Set out below are the maximum gap near the Fermi level and maximum shift of a host atom of 11 indium vacancies in crystals that contain phosphorus. Every value was calculated with the unnamed code, using PBEsol.

| crystal | crystal structure | defect | max. gap near the Fermi level (eV) | max. shift of a host atom (Å) |
|---|---|---|---|---|
| AlGaIn4P6 | Cm | In vacancy (site 2 of 4), cell of 35 atoms | 0.4 | 0.781 |
| AlGaIn2As2P2 | Cm | In vacancy (site 3 of 4), cell of 31 atoms | 0.3 | 0.701 |
| GaIn2P3 | P3m1 | In vacancy (site 1 of 2), cell of 23 atoms | 0.4 | 0.299 |
| GaIn3P4 | Cm | In vacancy (site 2 of 3), cell of 31 atoms | 0.6 | 0.437 |
| AlInP2 | P3m1 | In vacancy, cell of 35 atoms | 1.2 | 0.434 |
| AlGaInP3 | C2 | In vacancy (site 2 of 2), cell of 35 atoms | 1.3 | 0.794 |
| Ga2InP3 | I-4m2 | In vacancy, cell of 29 atoms | 0.9 | 0.409 |
| Al2In3As2P3 | R3m | In vacancy (site 1 of 3), cell of 29 atoms | 0.5 | 0.588 |
| In4AsP3 | P3m1 | In vacancy (site 4 of 4), cell of 31 atoms | 0.3 | 0.461 |
| In3AsP2 | P3m1 | In vacancy (next to 4 P), cell of 23 atoms | 0.3 | 0.309 |
| Ga3In4AsP6 | Cm | In vacancy (site 2 of 4), cell of 27 atoms | 0.7 | 0.301 |

The maximum shift of a host atom is largest for the In vacancy in AlGaInP3, with 0.794 Å, and smallest for the In vacancy in GaIn2P3, with 0.299 Å. Knowing the maximum gap near the Fermi level of a crystal in this set would tell one little about its maximum shift of a host atom.